We calculated the ionisation energy, band gap and electron affinity of 17 films with (110) faces. The method was HSE06@PBE, and the program was GPAW. The results are in the table. A prior relaxation with PBEsol supplied the crystal structures.

| crystal | crystal structure | film | ionisation energy (eV) | band gap (eV) | electron affinity (eV) |
|---|---|---|---|---|---|
| RbH(110) | rock salt | 8.4 Å | 3.9 | 3.1 | 0.801 |
| PbTe(110) | rock salt | 4.6 Å | 4.9 | 1.5 | 3.349 |
| SnC(110) | zinc blende | 10.7 Å, H-capped | 4.9 | 2.5 | 2.434 |
| SiGe(110) | zinc blende | 7.8 Å, H-capped | 4.9 | 1.9 | 3.077 |
| PbS(110) | rock salt | 8.3 Å | 5.0 | 1.9 | 3.121 |
| InP(110) | zinc blende | 8.4 Å | 5.6 | 1.9 | 3.683 |
| Cd3Te2Se(110) | – | 14 Å, Se at the surface | 5.7 | 1.7 | 4.057 |
| CsI(110) | rock salt | 13.5 Å | 5.8 | 4.4 | 1.392 |
| BP(110) | zinc blende | 6.4 Å | 6.2 | 1.5 | 4.761 |
| CsCl(110) | CsCl type | 11.5 Å | 6.4 | 5.7 | 0.777 |
| Hf3Sn3S10O2(110) | – | 8 Å, O at the surface | 6.5 | 1.7 | 4.837 |
| KF(110) | rock salt | 7.5 Å | 7.4 | 6.7 | 0.768 |
| ZrO2(110) | I4_1/amd | 8.5 Å | 7.6 | 5.6 | 1.949 |
| CsSrCl3(110) | Cmcm | 12.4 Å | 7.7 | 6.1 | 1.625 |
| HfO2(110) | I4_1/amd | 5.6 Å | 8.0 | 5.5 | 2.444 |
| MgF2(110) | rutile | 6.5 Å | 11.0 | 8.3 | 2.673 |
| LiAlF4(110) | – | 9 Å, F at the surface | 11.5 | 8.9 | 2.574 |

We saw a tendency in the table. Where the band gap was larger, the ionisation energy was mostly higher too. An exception appeared with RbH(110). Its band gap of 3.1 eV exceeded the 1.5 eV of BP(110). Its ionisation energy of 3.9 eV was nonetheless lower than that of BP(110), which was 6.2 eV. The same happened with SnC(110) and Hf3Sn3S10O2(110). SnC(110) had a larger band gap (2.5 eV for SnC(110), 1.7 eV for Hf3Sn3S10O2(110)). But its ionisation energy was lower, at 4.9 eV compared with 6.5 eV.